For 10 point defects in crystals that contain silicon, the table lists change in volume per atom, distance to the site's neighbours and maximum gap near the Fermi level. These are calculated values, obtained with PBE+D3(BJ) in CP2K.

```
crystal     crystal structure                                          defect  change in volume (%)  mean distance to neighbours (Å)  max. gap near the Fermi level (eV)
Si4GeC5                  Imm2                                         12.5% B                 -3.30                           1.7312                               1.289
SiO2                   rutile  12.5% N, +1% biaxial strain in the (001) plane                  1.01                           1.8175                               3.198
SnSiO4                   Cmmm                                        12.5% Ga                  1.83                           2.0029                               1.715
Si2Ge3SnN8                 Pm                                        11.1% Al                  0.37                           1.8879                               2.279
Si3N4                  P6_3/m                       S-doped, cell of 42 atoms                  3.00                           2.1209                               3.584
SiC                       R3m                                        6.67% Al                  1.08                           1.9764                               1.971
In2Si2O7                 C2/m                                         14.3% N                  1.80                           1.6820                               0.875
SiGe                     P3m1                      As-doped, cell of 36 atoms                  0.19                           2.4370                               0.204
SiGeN2O                    Cm                       S-doped, cell of 30 atoms                  2.77                           2.2734                               2.267
SiSnC2                   P3m1                      Sb-doped, cell of 32 atoms                 -0.18                           2.1017                               1.435
```

The distance to the site's neighbours and the change in volume per atom seem to vary quite independently of each other in these crystals. Of all the crystals here, As-doped SiGe has the largest distance to the site's neighbours (2.4370 Å) and In2Si2O7 with 14.3% N the smallest (1.6820 Å). With a distance to the site's neighbours of 2.1209 Å, S-doped Si3N4 is very close to Sb-doped SiSnC2 at 2.1017 Å. Their change in volume per atom is another matter, at 3.00 % and -0.18 % respectively.